For 9 crystals that contain chlorine, the table gives the minimum direct gap and mean nearest-neighbour distance as calculated with r2SCAN+D4 in VASP.

| crystal | minimum direct gap (eV) | mean nearest-neighbour distance (Å) |
|---|---|---|
| BiCl (C2/m) | 0.85 | 2.8310 |
| Ag2ICl (P4mm) | 1.93 | 2.7182 |
| MgHgCl4 (P-4m2) | 2.84 | 2.4381 |
| Cd3Bi2S2Cl8 (C2/m) | 3.12 | 2.6014 |
| Au5PS4Cl2 (Cm) | 1.75 | 2.2151 |
| CdCl2 (R-3m) | 4.32 | 2.6442 |
| BaClF (P4/nmm) | 5.94 | 2.8308 |
| BiClO (P4/nmm) | 3.44 | 2.5648 |
| BiSCl (Pnma) | 2.28 | 2.7104 |

The minimum direct gap does not follow the mean nearest-neighbour distance in any clear way here.